## Results for crystals of space group P-6m2: density and mean nearest-neighbour distance

The table below lists the density and mean nearest-neighbour distance of 12 crystals of space group P-6m2, calculated with PET-MAD-S 1.6 in UPET. Unlike the other columns, the mean atomic mass is obtained from the formula rather than from the calculations.

| crystal | density (g/cm³) | mean nearest-neighbour distance (Å) | mean atomic mass (u) |
|---|---|---|---|
| Ga2CuSiN4 | 5.8 | 1.88 | 36 |
| ZrBeB | 5.2 | 2.19 | 37 |
| Ta2InSnS4 | 7.1 | 2.56 | 90 |
| SiC | 3.1 | 1.76 | 20 |
| Li6AsP | 2.0 | 2.49 | 18 |
| BaLu2Zr | 7.8 | 3.29 | 145 |
| Mg14AlSb | 2.3 | 3.12 | 31 |
| InSb2P3 | 4.8 | 2.68 | 75 |
| Cd2BiCl | 6.1 | 2.91 | 117 |
| AlTl3 | 9.7 | 3.21 | 160 |
| Na8InAg3Pb4 | 5.4 | 3.09 | 91 |
| TaNbB2 | 8.4 | 2.22 | 74 |

The mean nearest-neighbour distance and the mean atomic mass tend to rise together: where the mean nearest-neighbour distance is larger, the mean atomic mass is mostly higher too. Mg14AlSb and Ta2InSnS4 run against this tendency. Mg14AlSb has the larger mean nearest-neighbour distance of the two (3.12 Å and 2.56 Å), while its mean atomic mass is lower (31 u and 90 u). Among these crystals, BaLu2Zr has the largest mean nearest-neighbour distance, at 3.29 Å, and SiC the smallest, at 1.76 Å. Although the mean nearest-neighbour distance of Mg14AlSb (3.12 Å) is close to that of Na8InAg3Pb4 (3.09 Å), their mean atomic mass differs clearly: 31 u against 91 u.